The table lists the band gap and mean nearest-neighbour distance of 7 films that contain aluminium, calculated with PBE in the unnamed code.

| crystal | crystal structure | film | band gap (eV) | mean nearest-neighbour distance (Å) |
|---|---|---|---|---|
| AlGaCu2O4(11-20) | P-3m1 | 4.4 Å | 0.8 | 1.83 |
| Sc3AlN4(010) | C2/m | 6.2 Å | 1.1 | 1.98 |
| Al2AsP(11-20) | R-3m | 16.4 Å | 0.0 | 2.51 |
| AlBN2(11-20) | P3m1 | 7.1 Å | 2.1 | 1.63 |
| AlP(110) | – | 8 Å, P at the surface | 1.5 | 2.35 |
| TiAl2(100) | Cmmm | 7.9 Å | 0.0 | 2.75 |
| Al3Co3Ni2Pt2(11-20) | – | 8 Å, Co at the surface | 0.0 | 2.40 |

Crystals with a larger mean nearest-neighbour distance generally have a smaller band gap. One departure from the trend concerns AlP(110) and AlGaCu2O4(11-20). The mean nearest-neighbour distance is 2.35 Å for AlP(110) and 1.83 Å for AlGaCu2O4(11-20), while the band gap is 1.5 eV and 0.8 eV respectively, so the band gap of AlP(110) is larger.